We look at 10 crystals of space group Pmn2_1. Their minimum optical phonon frequency and mean nearest-neighbour distance were calculated with SevenNet-0. The code was SevenNet 0.13.0.

| crystal | min. optical phonon at Γ (cm⁻¹) | mean nearest-neighbour distance (Å) |
|---|---|---|
| Si3Sn | 69.1 | 2.416 |
| YTaO4 | 20.6 | 1.961 |
| MnCoB2 | 152.4 | 1.954 |
| HfNiGe2 | 11.8 | 2.494 |
| Pt2SiGe | 11.8 | 2.464 |
| FeAsI | 86.0 | 2.446 |
| ZrNiGe2 | 40.5 | 2.497 |
| CuAg2Sn | 55.2 | 2.855 |
| PtIrSi2 | 34.3 | 2.412 |
| Mo2AsP | 82.6 | 2.494 |

Pt2SiGe and FeAsI have nearly the same mean nearest-neighbour distance: 2.464 Å and 2.446 Å. Their minimum optical phonon frequency differs clearly: 11.8 cm⁻¹ against 86.0 cm⁻¹. In this table, mean nearest-neighbour distance and minimum optical phonon frequency show no clear relation. 3 crystals here contain germanium. Their mean minimum optical phonon frequency is 21.4 cm⁻¹. For the others, it is 71.5 cm⁻¹.